Poisson's ratio and net spin moment per atom of crystals that contain molybdenum

Calculated values of the Poisson's ratio and net spin moment per atom for 17 crystals that contain molybdenum are summarized below. The calculations used PBEsol as implemented in the unnamed code.

```
crystal                Poisson's ratio  net moment per atom (μB)
CoCuAgMo (F-43m)                0.4157                     0.217
AlCu2Mo (F-43m)                 0.3929                     0.258
NiMoSi (half-Heusler)           0.3929                     0.453
AlFe2Mo (Heusler)               0.3664                     0.197
NbCo4Mo (C2/m)                  0.3260                     0.430
Lu2WMoO8 (Immm)                 0.3219                     0.166
InMoO4 (Cmmm)                   0.3217                     0.166
MoSnO4 (I4_1md)                 0.3172                     0.313
MoSnO4 (Cmmm)                   0.3167                     0.323
KLaMoO4 (P4/nmm)                0.3062                     0.163
MoSe2 (Pa-3)                    0.3013                     0.617
NbCo6Mo (P4/mmm)                0.2941                     0.424
Rb3Mo2Cl9 (P6_3/mmc)            0.2845                     0.286
Co2Mo (cubic Laves)             0.2820                     0.379
NiMoO4 (Cmcm)                   0.2503                     0.333
TiAl5AgMo (P4/mmm)              0.2498                     0.078
CrMo3N4 (P-3m1)                 0.2443                     0.000
```

No systematic connection between the Poisson's ratio and the net spin moment per atom is apparent in these results. For NbCo4Mo and InMoO4, the Poisson's ratio is nearly the same, 0.3260 and 0.3217, whereas the net spin moment per atom differs clearly, 0.430 μB compared with 0.166 μB.